Here are 13 point defects in crystals that contain oxygen with their maximum gap near the Fermi level and maximum atomic spin moment. The values come from HSE06 calculations run in VASP. The geometries used here were relaxed with PBEsol first.

| crystal | crystal structure | defect | max. gap near the Fermi level (eV) | max. spin moment of an atom (μB) |
|---|---|---|---|---|
| WO3 | P2_1/c | O vacancy (site 1 of 6), cell of 31 atoms | 1.69 | 0.000 |
| ZnO | Imm2 | 25% N, −4.5% biaxial strain in the (110) plane | 0.63 | 0.451 |
| MgZnO2 | P-6m2 | Cu-doped, cell of 32 atoms | 3.00 | 0.754 |
| LiInSi2O6 | C2/c | Al-doped, cell of 40 atoms | 4.46 | 0.642 |
| BaTiO3 | R3m | Gd-doped, cell of 35 atoms | 3.76 | 6.831 |
| ZrTi2Pb3O9 | Pmm2 | Ti vacancy, cell of 29 atoms | 1.36 | 0.696 |
| TaVO5 | Pnma | Sn-doped, cell of 28 atoms | 2.35 | 0.227 |
| SiO2 | rutile | 12.5% F | 3.96 | 0.370 |
| MoO3 | P2_1/c | Y-doped, cell of 32 atoms | 1.25 | 0.655 |
| Sc2SO2 | P6_3/mmc | 25% Ti | 1.42 | 0.852 |
| Mg6ZnO7 | C2/m | Mg vacancy (site 3 of 3), cell of 41 atoms | 4.53 | 0.395 |
| ZrHfO4 | I-4m2 | 25% F | 4.68 | 0.705 |
| Y2O3 | C2/m | Ta-doped, cell of 45 atoms | 4.25 | 1.071 |

Within this table, knowing the maximum gap near the Fermi level doesn't help much in guessing the maximum atomic spin moment. Of all the crystals here, ZnO with 25% N has the smallest maximum gap near the Fermi level, 0.63 eV, and ZrHfO4 with 25% F the largest, 4.68 eV.